### Formation energies for a set of crystals that contain oxygen

This table gives calculated formation energies for 8 crystals that contain oxygen. The method is PBEsol, and the calculations were done in Quantum ESPRESSO. The mean atomic mass is taken from the formula of each crystal. It is not a result of the calculations.

```
crystal        structure  mean atomic mass (u)  formation energy (eV/atom)
Ba2Sc2MnO6        I4/mmm                    47                     -2.6128
Mg2ZrHf2TiO10         Cm                    44                     -3.2714
TiNbW2O8            P2/m                    53                     -2.3822
La2HfZnO6          Fm-3m                    62                     -2.9605
NbAsO4              Cmmm                    39                     -1.9180
Ga3InO6              R-3                    42                     -1.8370
Sr3ZrHf2O9         P-3m1                    57                     -3.4072
Li2VCo3O8           R-3m                    26                     -1.6682
```

The formation energy ranges from -3.4072 eV/atom for Sr3ZrHf2O9 to -1.6682 eV/atom for Li2VCo3O8. There is a broad trend in the table. A higher mean atomic mass tends to go with a lower formation energy, though not in every case. Not every crystal fits. TiNbW2O8 has the higher mean atomic mass (53 u, against 44 u for Mg2ZrHf2TiO10) but the higher formation energy (-2.3822 eV/atom, against -3.2714 eV/atom). The mean formation energy is -3.2130 eV/atom for the 3 crystals that contain hafnium and -2.0836 eV/atom for all others.